**Films that contain chlorine: minimum direct gap, electron affinity and ionisation energy**

Here are minimum direct gap, electron affinity and ionisation energy of 6 films that contain chlorine. Every number comes from an r2SCAN+D3(BJ) calculation in VASP 6.6.1. Geometries come from an earlier relaxation with r2SCAN.

```json
[
  {"crystal": "CsTlICl(110)", "crystal structure": "P4mm", "film": "10.3 Å", "minimum direct gap (eV)": 3.3, "electron affinity (eV)": 1.9, "ionisation energy (eV)": 5.184},
  {"crystal": "CuCl(110)", "crystal structure": "zinc blende", "film": "7.5 Å", "minimum direct gap (eV)": 2.0, "electron affinity (eV)": 3.4, "ionisation energy (eV)": 5.409},
  {"crystal": "Li2HCl(11-20)", "crystal structure": "R-3m", "film": "8.3 Å", "minimum direct gap (eV)": 4.1, "electron affinity (eV)": 1.4, "ionisation energy (eV)": 5.499},
  {"crystal": "Na3BrCl2(110)", "crystal structure": "I4/mmm", "film": "8.6 Å", "minimum direct gap (eV)": 5.6, "electron affinity (eV)": 1.3, "ionisation energy (eV)": 6.844},
  {"crystal": "KClO3(010)", "crystal structure": "P2_1/m", "film": "16.8 Å", "minimum direct gap (eV)": 5.7, "electron affinity (eV)": 1.3, "ionisation energy (eV)": 6.999},
  {"crystal": "CaCl2(010)", "crystal structure": "Pnnm", "film": "13.0 Å", "minimum direct gap (eV)": 6.0, "electron affinity (eV)": 2.2, "ionisation energy (eV)": 8.140}
]
```

The largest minimum direct gap in the table belongs to CaCl2(010) (6.0 eV), the smallest to CuCl(110) (2.0 eV). In most cases, the crystal with the higher ionisation energy also has the larger minimum direct gap. The tendency breaks for CuCl(110) and CsTlICl(110). Although the ionisation energy of CuCl(110) (5.409 eV) is higher than that of CsTlICl(110) (5.184 eV), the minimum direct gap of CuCl(110) (2.0 eV) is smaller than that of CsTlICl(110) (3.3 eV). The ionisation energy of CuCl(110) (5.409 eV) is close to that of Li2HCl(11-20) (5.499 eV). Their minimum direct gap values, 2.0 eV and 4.1 eV, are not.